Below are ionisation energy and minimum direct gap for 11 single layers, as obtained from calculations with r2SCAN+rVV10 in VASP 6.6.1. The geometries were taken from a previous relaxation with r2SCAN.

\begin{tabular}{lrr}
\hline
crystal & ionisation energy (eV) & minimum direct gap (eV) \\
\hline
CdMoSeO6 & 8.9 & 3.814 \\
ScCl3 & 8.6 & 4.385 \\
PbBr2 & 7.3 & 3.596 \\
HfSn2S6 & 7.0 & 1.868 \\
MgI2 & 6.7 & 4.436 \\
CdI2 & 6.6 & 3.219 \\
HfSn2Se6 & 6.2 & 1.190 \\
ZrSe2 & 6.0 & 1.451 \\
PbAsSe & 6.0 & 0.974 \\
HfSe2 & 6.0 & 1.831 \\
Zr3Te2Se3S & 5.2 & 0.428 \\
\hline
\end{tabular}

Crystals with a larger minimum direct gap tend to have a higher ionisation energy as well. Compared with CdMoSeO6, MgI2 has a larger minimum direct gap (4.436 eV against 3.814 eV) but a lower ionisation energy (6.7 eV against 8.9 eV), contrary to the tendency. A second exception is HfSe2 against HfSn2Se6: the minimum direct gap of HfSe2 is larger (1.831 eV against 1.190 eV), yet its ionisation energy is lower (6.0 eV against 6.2 eV).